**Elastic constant C44, formation energy and Fermi velocity calculated for crystals of four elements**

The following table gives the elastic constant C44, formation energy and Fermi velocity of 6 crystals of four elements, as calculated in VASP 6.6.1 with PBEsol. Calculations of this kind do not show whether all of these crystals can be made, and some of them exist only on paper.

| crystal | structure | C44 (GPa) | formation energy (eV/atom) | mean Fermi velocity (×10⁵ m/s) |
|---|---|---|---|---|
| TiGaFeCo | F-43m | 133.66 | −0.547 | 2.4 |
| NbAlCuPt | F-43m | 73.36 | −0.434 | 4.1 |
| CdCoNiGe | P4mm | 69.91 | −0.110 | 3.7 |
| LiAgPtSn | F-43m | 59.80 | −0.444 | 10.4 |
| LuYMgOs | F-43m | 32.70 | −0.160 | 4.6 |
| HgGeTeS | P4/mmm | 13.25 | −0.025 | 7.1 |

The Fermi velocity and the elastic constant C44 mostly move in opposite directions. A crystal with a higher Fermi velocity usually has a lower elastic constant C44. Compare NbAlCuPt and CdCoNiGe: the Fermi velocity is higher for NbAlCuPt (4.1 ×10⁵ m/s as opposed to 3.7 ×10⁵ m/s), yet the elastic constant C44 of NbAlCuPt is higher, at 73.36 GPa against 69.91 GPa. The elastic constant C44 ranges from 13.25 GPa for HgGeTeS to 133.66 GPa for TiGaFeCo.